The table below lists the minimum direct gap and lattice parameter a of 14 crystals of space group P6_3mc. All values were calculated with r2SCAN+D3(BJ) in GPAW.

\begin{tabular}{lrr}
\hline
crystal & minimum direct gap (eV) & a (Å) \\
\hline
CdI2 & 2.816 & 4.2570 \\
ZrSeS & 1.534 & 3.7247 \\
SnO2 & 2.428 & 3.1909 \\
TiS2 & 0.605 & 3.4051 \\
GaInTe2 & 0.696 & 4.1732 \\
SnS2 & 1.893 & 3.6578 \\
GaSe & 1.471 & 3.7556 \\
GePBr & 1.145 & 3.6165 \\
SnSe2 & 1.043 & 3.8228 \\
NaSnP & 1.660 & 3.8769 \\
AlSe & 2.688 & 3.7426 \\
ZnHgSe2 & 0.344 & 4.1390 \\
ZrTeSe & 0.860 & 3.8008 \\
HfS2 & 2.227 & 3.6321 \\
\hline
\end{tabular}

The values of the minimum direct gap span the interval between 0.344 eV, found for ZnHgSe2, and 2.816 eV, found for CdI2. No evident connection between the minimum direct gap and the lattice parameter a can be discerned in these data. In the series SnO2 2.428 eV, SnS2 1.893 eV, SnSe2 1.043 eV, a single element is replaced by the next one down its group of the periodic table, and the minimum direct gap falls at each step.